# Results for crystals of space group R3m that contain nitrogen: minimum optical phonon frequency and elastic constant C33

The table below lists the minimum optical phonon frequency and elastic constant C33 of 9 crystals of space group R3m that contain nitrogen. All values were calculated with SevenNet-l3i5 in SevenNet 0.13.0.

| crystal | min. optical phonon at Γ (cm⁻¹) | C33 (GPa) |
|---|---|---|
| Al2GaB2N5 | 109 | 566.5 |
| ZrHf4CN4 | 69 | 393.8 |
| Zr2VMo2N5 | 80 | 364.4 |
| ScAl2Ga2N5 | 65 | 349.3 |
| Lu2YAlN4 | 81 | 345.9 |
| Y2Sc2GaN5 | 80 | 343.8 |
| Lu3GaInN5 | 52 | 327.8 |
| Hf4CrCN4 | 54 | 283.4 |
| AlIn4N5 | 54 | 253.0 |

In most cases, a higher elastic constant C33 goes together with a higher minimum optical phonon frequency. One exception: ZrHf4CN4 has a higher elastic constant C33 than Lu2YAlN4 (393.8 GPa against 345.9 GPa), while the minimum optical phonon frequency of ZrHf4CN4 is lower (69 cm⁻¹ against 81 cm⁻¹). The minimum optical phonon frequency ranges from 52 cm⁻¹ for Lu3GaInN5 to 109 cm⁻¹ for Al2GaB2N5.